**Crystals of space group P3m1 and their calculated minimum optical phonon frequency, mean nearest-neighbour distance and maximum zone-centre phonon frequency without LO shift**

For 11 crystals of space group P3m1, the minimum optical phonon frequency, mean nearest-neighbour distance and maximum zone-centre phonon frequency without LO shift were obtained from PET-OMat-S+D3(BJ) calculations carried out in UPET, and the results are compiled below.

<table>
<tr><th>crystal</th><th>min. optical phonon at Γ (cm⁻¹)</th><th>mean nearest-neighbour distance (Å)</th><th>max. phonon at Γ, no LO shift (cm⁻¹)</th></tr>
<tr><td>GeSeS</td><td>136.8</td><td>2.480</td><td>347.4</td></tr>
<tr><td>Cd4TeSe3</td><td>20.9</td><td>2.671</td><td>193.3</td></tr>
<tr><td>Zn3HgS4</td><td>31.1</td><td>2.352</td><td>345.0</td></tr>
<tr><td>GaIn3S4</td><td>22.3</td><td>2.492</td><td>305.8</td></tr>
<tr><td>GaIn3Te4</td><td>19.4</td><td>2.763</td><td>233.7</td></tr>
<tr><td>MgMnTe2</td><td>30.4</td><td>2.720</td><td>253.3</td></tr>
<tr><td>AlAsN2</td><td>100.4</td><td>1.916</td><td>838.8</td></tr>
<tr><td>WMoTeSe3</td><td>25.0</td><td>2.565</td><td>341.2</td></tr>
<tr><td>Si3PbC4</td><td>80.6</td><td>1.910</td><td>901.8</td></tr>
<tr><td>LuCuIN</td><td>57.8</td><td>2.165</td><td>574.0</td></tr>
<tr><td>LuCuPI</td><td>21.6</td><td>2.415</td><td>382.8</td></tr>
</table>

The highest maximum zone-centre phonon frequency without LO shift is found for Si3PbC4 (901.8 cm⁻¹), the lowest for Cd4TeSe3 (193.3 cm⁻¹). Crystals with a larger mean nearest-neighbour distance tend to show a lower maximum zone-centre phonon frequency without LO shift. An exception is provided by GeSeS and Zn3HgS4: GeSeS has the larger mean nearest-neighbour distance (2.480 Å against 2.352 Å), yet its maximum zone-centre phonon frequency without LO shift is higher (347.4 cm⁻¹ against 345.0 cm⁻¹). Averaged over the 4 crystals that contain tellurium, the maximum zone-centre phonon frequency without LO shift amounts to 255.4 cm⁻¹. The average over the rest of the table is 527.9 cm⁻¹. Calculations of this kind do not indicate whether all of the listed crystals can be prepared, and some have been proposed only in theory.